**Computed mean nearest-neighbour distance and density of selected crystals of space group R-3m that contain carbon**

Below are the mean nearest-neighbour distance and density of 10 crystals of space group R-3m that contain carbon. The values are results of PBEsol calculations carried out with Quantum ESPRESSO 7.5. The mean atomic mass given in the table is obtained from the formula, not from the calculations.

```json
[
  {"crystal": "Hf5P4C", "mean nearest-neighbour distance (Å)": 2.51, "mean atomic mass (u)": 102.84, "density (g/cm³)": 10.47},
  {"crystal": "Zr3NbC4", "mean nearest-neighbour distance (Å)": 2.29, "mean atomic mass (u)": 51.83, "density (g/cm³)": 7.03},
  {"crystal": "Zr2Hf2WC5", "mean nearest-neighbour distance (Å)": 2.27, "mean atomic mass (u)": 78.33, "density (g/cm³)": 10.88},
  {"crystal": "Ti3TaC4", "mean nearest-neighbour distance (Å)": 2.16, "mean atomic mass (u)": 46.57, "density (g/cm³)": 7.60},
  {"crystal": "TiWC2", "mean nearest-neighbour distance (Å)": 2.15, "mean atomic mass (u)": 63.93, "density (g/cm³)": 10.61},
  {"crystal": "Ta2CrC2", "mean nearest-neighbour distance (Å)": 2.11, "mean atomic mass (u)": 87.58, "density (g/cm³)": 12.57},
  {"crystal": "Ti2CrWC4", "mean nearest-neighbour distance (Å)": 2.11, "mean atomic mass (u)": 47.45, "density (g/cm³)": 8.30},
  {"crystal": "TiCrC2", "mean nearest-neighbour distance (Å)": 2.06, "mean atomic mass (u)": 30.97, "density (g/cm³)": 5.76},
  {"crystal": "CaP2C", "mean nearest-neighbour distance (Å)": 1.96, "mean atomic mass (u)": 28.51, "density (g/cm³)": 1.81},
  {"crystal": "Al6C3N2", "mean nearest-neighbour distance (Å)": 1.91, "mean atomic mass (u)": 20.54, "density (g/cm³)": 3.04}
]
```

Hf5P4C has the largest mean nearest-neighbour distance (2.51 Å) and Al6C3N2 the smallest (1.91 Å). Crystals with a higher mean atomic mass mostly also have a larger mean nearest-neighbour distance. One exception is Ta2CrC2. Its mean atomic mass is higher than that of Zr3NbC4 (87.58 u against 51.83 u), but its mean nearest-neighbour distance, 2.11 Å, is smaller than that of Zr3NbC4, 2.29 Å.